# Calculated substitution energy and change in volume per atom for point defects in crystals that contain cobalt

This table covers 13 point defects in crystals that contain cobalt. It shows substitution energy and change in volume per atom. These were computed with SevenNet-l3i5, using SevenNet.

```
crystal     crystal structure                      defect  substitution energy (eV)  change in volume (%)
FeCo3B4                    Pm  Mn-doped, cell of 32 atoms                     0.053                   0.4
V3Co                    Pm-3n  Al-doped, cell of 32 atoms                     0.341                   1.1
Al6CoNi                 P-6m2  Pt-doped, cell of 32 atoms                    -1.184                   1.2
CoNi3Si8                 Pmmm  Sb-doped, cell of 24 atoms                     1.356                   3.9
CoSn2                  I4/mcm  Sb-doped, cell of 24 atoms                     0.236                   0.2
CoNiSi4                  R-3m  As-doped, cell of 24 atoms                     0.477                   1.1
CoSbS                   P2_13   P-doped, cell of 48 atoms                     0.072                  -0.3
FeCo                CsCl type  Be-doped, cell of 32 atoms                    -1.171                  -4.1
CoSi                CsCl type  Li-doped, cell of 32 atoms                     0.327                   0.7
Co3Mo                P6_3/mmc  Mn-doped, cell of 24 atoms                     0.416                  -1.2
Li2FeCoP2               P-4m2  Cu-doped, cell of 24 atoms                     0.926                  -2.5
Co3RuSi3Ge                 R3  Pd-doped, cell of 32 atoms                     0.303                   0.7
TiNbCo4                 F-43m  Mo-doped, cell of 24 atoms                     0.297                  -0.6
```

The largest change in volume per atom in the table belongs to Sb-doped CoNi3Si8. The smallest belongs to Be-doped FeCo. Substitution energy does not tell us much about change in volume per atom here. There is no clear pattern. 3 crystals here contain iron. Their mean change in volume per atom is -2.1 %. For the others, it is 0.7 %. The substitution energy of Pt-doped Al6CoNi is -1.184 eV. For Be-doped FeCo, it is -1.171 eV, nearly the same. But the change in volume per atom values are 1.2 % and -4.1 %.

We treat neutral defects only. Atoms are exchanged with the pure elements.